Films with (001) faces: work function, surface energy and mean nearest-neighbour distance

Listed here are 16 films with (001) faces with their work function, surface energy and mean nearest-neighbour distance. All values were calculated with LDA in GPAW.

```
crystal       crystal structure    film  work function (eV)  surface energy (J/m²)  mean nearest-neighbour distance (Å)
RhSn(001)                 P2_13   7.6 Å                 4.7                   1.27                                 2.61
Ta3Nb2(001)                C2/m  15.4 Å                 4.0                   2.70                                 2.73
ScZr2C3(001)             I4/mmm   6.9 Å                 4.7                   1.96                                 2.25
SeS(001)                 P4/mmm  16.5 Å                 5.7                   0.26                                 2.59
RhRu2(001)                 C2/c   6.4 Å                 5.4                   3.00                                 2.56
Pt(001)                     fcc   7.8 Å                 6.0                   2.40                                 2.71
TiN(001)              rock salt   6.3 Å                 3.2                   1.68                                 2.03
SiC(001)              rock salt   4.1 Å                 4.9                   1.81                                 1.99
MnSe(001)             rock salt  10.2 Å                 4.3                   0.47                                 2.49
HfSi(001)                  Pnma  10.3 Å                 4.3                   2.71                                 2.53
CuSe2(001)                 Pa-3   9.0 Å                 5.3                   0.39                                 2.39
Si(001)                I4_1/amd   6.6 Å                 4.5                   1.17                                 2.40
Ru(001)                     fcc   9.4 Å                 5.2                   3.65                                 2.58
Co2SiGe(001)               P2_1   8.9 Å                 4.8                   2.37                                 2.26
Al5Co2(001)                C2/m  11.9 Å                 4.1                   1.38                                 2.40
MnZnTe2(001)               Pnnm   4.2 Å                 5.1                   0.29                                 2.69
```

The surface energy and the mean nearest-neighbour distance show no clear relation in this table. A mean surface energy of 0.37 J/m² holds for the 3 crystals that contain selenium, against 2.03 J/m² for all others. Among these crystals, the highest surface energy belongs to Ru(001), at 3.65 J/m², and the lowest to SeS(001), at 0.26 J/m².